Table of density of states near the Fermi level, density, formation energy and volume per atom for crystals that contain sulfur

This table gives calculated values of the density of states near the Fermi level, density, formation energy and volume per atom for 7 crystals that contain sulfur. All values come from r2SCAN+D3(BJ)-ATM calculations run in the unnamed plane-wave code.

| crystal | DOS within 0.2 eV of the Fermi level (states/eV per atom) | density (g/cm³) | formation energy (eV/atom) | volume per atom (Å³) |
|---|---|---|---|---|
| NaMoSO (R3m) | 0.39 | 5.15 | −1.290 | 13.461 |
| BaPdS2O (Cmcm) | 0.44 | 5.37 | −1.256 | 20.016 |
| SrPdS2O (Cmcm) | 0.41 | 4.94 | −1.200 | 18.436 |
| CaPdS2O (Cmcm) | 0.43 | 4.37 | −1.108 | 17.233 |
| NbWSeS3 (P3m1) | 0.45 | 6.41 | −1.037 | 19.508 |
| NbSnS4 (P2/m) | 0.44 | 4.27 | −0.852 | 22.044 |
| GaS (NiAs type) | 0.27 | 4.75 | −0.454 | 17.790 |

The density of states near the Fermi level ranges from 0.27 states/eV per atom for GaS to 0.45 states/eV per atom for NbWSeS3. If you compare the volume per atom and the density of states near the Fermi level column, you will see that a larger volume per atom mostly goes with a higher density of states near the Fermi level. NbSnS4 and NbWSeS3 go against this tendency. The volume per atom is 22.044 Å³ for NbSnS4 and 19.508 Å³ for NbWSeS3, so it is larger for NbSnS4, but the density of states near the Fermi level of NbSnS4 is lower: 0.44 states/eV per atom compared with 0.45 states/eV per atom. Moving one element down its group does not shift the density of states near the Fermi level in a single direction, as the series CaPdS2O 0.43 states/eV per atom, SrPdS2O 0.41 states/eV per atom, BaPdS2O 0.44 states/eV per atom shows.